**Crystals of four elements: volume per atom and maximum atomic spin moment**

Here are calculated values for 8 crystals of four elements, covering volume per atom and maximum atomic spin moment, obtained with PBE+U using VASP. The mean atomic mass column comes straight from the chemical formula rather than from the calculations.

| crystal | volume per atom (Å³) | max. spin moment of an atom (μB) | mean atomic mass (u) |
|---|---|---|---|
| Sr6Gd2In4O15 (C2) | 16.6 | 6.84 | 57.02 |
| RbK2Co3F9 (P1) | 14.8 | 2.82 | 34.10 |
| BaTiFe2O6 (R-3c) | 14.8 | 4.25 | 39.29 |
| Na4ZnFe3F12 (Im-3m) | 13.8 | 3.79 | 27.64 |
| Cr2Ga2Sb2O9 (Pbam) | 13.4 | 2.90 | 42.06 |
| Sr3MnIr2O9 (P6_3mc) | 13.2 | 4.23 | 56.42 |
| V4Pb2O9F2 (C2/m) | 12.6 | 1.02 | 47.07 |
| Ta2ZnNi3O9 (P3c1) | 11.0 | 1.79 | 49.82 |

Sr6Gd2In4O15 has the largest maximum atomic spin moment in the table at 6.84 μB, while V4Pb2O9F2 has the smallest at 1.02 μB. There is a general tendency for the maximum atomic spin moment to be larger where the volume per atom is larger, with some exceptions. This does not hold for RbK2Co3F9 and Sr3MnIr2O9: the volume per atom of RbK2Co3F9 is larger (14.8 Å³ compared with 13.2 Å³), but its maximum atomic spin moment is smaller, 2.82 μB against 4.23 μB.